Worked example: minimum direct gap and density of crystals of three elements

We look at 17 crystals of three elements. The table gives their minimum direct gap and density. The values were calculated in VASP with r2SCAN. Note the mean atomic mass column. It is taken from the formula, not from the calculations.

```
crystal	structure	minimum direct gap (eV)	density (g/cm³)	mean atomic mass (u)
Y2Ti2O7	Fd-3m	3.322	4.964	35
Al2SiO5	Pnnm	5.657	3.152	20
NaBCl4	Cmcm	6.612	2.051	29
ScAlN2	I-42d	3.134	3.361	25
HfTiO4	Pmmn	2.701	7.732	48
Cu2GeS3	Cc	0.449	4.484	49
RbHO	Cmcm	3.872	3.376	34
MgIn2S4	spinel	2.201	4.034	55
In7As6P	R3m	0.174	5.420	92
Ga3AlN4	C2/m	2.252	6.642	37
Ga4SbAs3	P-43m	0.410	5.359	78
Pb2TeS	P4/nmm	0.555	7.695	144
MgZn3O4	Pmmm	2.102	6.112	36
CdSnP2	P-4m2	0.312	4.779	73
Cd3Se2S	R3	1.188	5.263	88
HfSn3O8	Pmmm	2.357	7.500	55
TaVS5	P2_1/m	1.078	3.402	56
```

Of all the crystals, NaBCl4 has the largest minimum direct gap. It is 6.612 eV. At the other end stands In7As6P, with 0.174 eV. There is a trend. A higher mean atomic mass tends to go with a smaller minimum direct gap. The trend fails for Pb2TeS and CdSnP2. Their mean atomic mass values are 144 u and 73 u. Their minimum direct gap values are 0.555 eV and 0.312 eV. The minimum direct gap of Pb2TeS is larger, although its mean atomic mass is higher. Compare Cd3Se2S and Cu2GeS3 as well. The mean atomic mass is 88 u for Cd3Se2S and 49 u for Cu2GeS3. The higher mean atomic mass thus belongs to Cd3Se2S. Even so, the minimum direct gap of Cd3Se2S (1.188 eV) is larger than that of Cu2GeS3 (0.449 eV). On average, the minimum direct gap is 3.681 eV for the crystals that contain aluminium, of which there are 3. It is 1.952 eV for the rest.